The following table contains calculated bulk modulus and elastic constant C44 for 12 crystals of space group Fm-3m. The calculations used SevenNet-l3i5 as implemented in SevenNet 0.13.0. Unlike the other columns, the mean atomic mass is obtained directly from the formula and not from the calculations.

```
crystal    bulk modulus (GPa)  C44 (GPa)  mean atomic mass (u)
TiRh7                     251     130.70                  96.0
Ba2HfPbO6                 137      72.84                  75.6
Cs2ReCl6                    9       4.21                  73.9
TiSnPb2O6                 161      62.22                  67.7
SrHf2CdO6                 166      61.42                  65.3
Cs2MoCl6                   10       5.52                  63.8
Mn6CoIrN2                 119      37.52                  60.9
Ba2TiNbO6                 153      81.26                  51.1
Ba2ZrTiO6                 156      90.55                  51.0
LaAl2BiO6                 191     134.13                  49.8
CaZrTi2O6                 180      44.48                  32.3
CaTi2GeO6                 191      83.63                  30.4
```

The table shows a tendency for the elastic constant C44 to rise with the bulk modulus. Contrary to this tendency, the elastic constant C44 of CaZrTi2O6 (44.48 GPa) is lower than that of Ba2TiNbO6 (81.26 GPa), even though the bulk modulus of CaZrTi2O6 (180 GPa) is higher than that of Ba2TiNbO6 (153 GPa). Another exception concerns SrHf2CdO6 and Ba2HfPbO6. The bulk modulus of SrHf2CdO6, 166 GPa, is higher than that of Ba2HfPbO6, 137 GPa, yet the elastic constant C44 of SrHf2CdO6, 61.42 GPa, is lower than that of Ba2HfPbO6, 72.84 GPa. Of the crystals listed, LaAl2BiO6 has the highest elastic constant C44 (134.13 GPa) and Cs2ReCl6 the lowest (4.21 GPa).